# Worked example: change in volume per atom and maximum gap near the Fermi level of point defects in crystals that contain thallium

Here 8 point defects in crystals that contain thallium are compared by their change in volume per atom and maximum gap near the Fermi level, each value calculated with r2SCAN as implemented in VASP.

| crystal | crystal structure | defect | change in volume (%) | max. gap near the Fermi level (eV) |
|---|---|---|---|---|
| TlBiS2 | R-3m | 25% P, +1.5% biaxial strain in the (0001) plane | −4.394 | 0.25 |
| GaTlTe2 | I4/mcm | Ge-doped, cell of 32 atoms | 0.060 | 0.28 |
| TlS | I4/mcm | Ge-doped, cell of 32 atoms | −0.662 | 0.49 |
| LuTlSe2 | R-3m | 25% P | −5.101 | 0.51 |
| ScTlS2 | P6_3/mmc | As-doped, cell of 32 atoms | 0.420 | 1.09 |
| YTlS2 | R-3m | 14.3% Sn | −0.452 | 1.11 |
| TlPbI3 | Cmcm | Al-doped, cell of 30 atoms | −2.478 | 1.55 |
| TlCl | rock salt | Mg-doped, cell of 32 atoms | −2.455 | 2.67 |

For this set, knowing change in volume per atom tells us little about maximum gap near the Fermi level. Both Al-doped TlPbI3 and Mg-doped TlCl have close values of change in volume per atom (−2.478 % and −2.455 %), yet Al-doped TlPbI3 has a maximum gap near the Fermi level of 1.55 eV and Mg-doped TlCl one of 2.67 eV.